# The density, band gap, mean nearest-neighbour distance and maximum zone-centre phonon frequency without LO shift of crystals that contain aluminium from calculation

This table holds calculated density, band gap, mean nearest-neighbour distance and maximum zone-centre phonon frequency without LO shift for 6 crystals that contain aluminium. The calculations used revPBE and were run in Quantum ESPRESSO.

```
crystal           density (g/cm³)  band gap (eV)  mean nearest-neighbour distance (Å)  max. phonon at Γ, no LO shift (cm⁻¹)
AlPd (CsCl type)              7.5            0.0                               2.6761                                 220.0
TaAl (P4/mmm)                10.2            0.0                               2.8403                                 295.4
AlSb (wurtzite)               4.0            1.0                               2.7042                                 307.7
AlN (wurtzite)                3.2            4.0                               1.9091                                 701.5
ZnAl2O4 (spinel)              4.4            3.8                               1.9498                                 728.5
CdAl2O4 (spinel)              4.9            2.7                               1.9974                                 735.2
```

The density is highest for TaAl (10.2 g/cm³) and lowest for AlN (3.2 g/cm³). The density and the band gap tend to move in opposite directions in this set. The tendency does not hold for ZnAl2O4 and AlSb. With 4.4 g/cm³ against 4.0 g/cm³, ZnAl2O4 has the higher density, but its band gap, 3.8 eV, is larger than that of AlSb, 1.0 eV. I expect the band gaps from revPBE to be smaller than measured ones, as is usual for this method.